Using GPAW 26.7.0 at the PBE level, we obtain the ionisation energy and mean nearest-neighbour distance for 12 films with (11-20) faces. The table below summarizes them.

```
crystal           crystal structure    film  ionisation energy (eV)  mean nearest-neighbour distance (Å)
Cd2HgSeS2(11-20)               P3m1   4.3 Å                    5.78                                 2.51
ZnGeN2(11-20)                  P3m1   9.6 Å                    5.13                                 1.88
BP(11-20)                      R-3m   8.1 Å                    5.38                                 1.82
CdHgTeS(11-20)                  R3m   8.9 Å                    5.40                                 2.61
Ge3C(11-20)                  P6_3mc   9.1 Å                    4.34                                 2.11
Cs2PdC2(11-20)                P-3m1   5.8 Å                    1.52                                 2.16
GaInSb2(11-20)                  R3m   9.1 Å                    4.59                                 2.73
CdZnS2(11-20)                   R3m   8.0 Å                    6.06                                 2.36
Al2CS(11-20)                    R3m  10.4 Å                    4.76                                 2.02
Li2Zn2AsP(11-20)                R3m   8.3 Å                    4.07                                 2.45
CaCuP(11-20)               P6_3/mmc   6.1 Å                    4.14                                 2.47
Cd2SeS(11-20)                  P3m1   6.4 Å                    5.95                                 2.54
```

Among these crystals, CdZnS2(11-20) has the highest ionisation energy, 6.06 eV, and Cs2PdC2(11-20) the lowest, 1.52 eV. The ionisation energy does not follow the mean nearest-neighbour distance in any evident way here. For the 3 crystals that contain carbon, the ionisation energy averages 3.54 eV. The remaining crystals average 5.17 eV.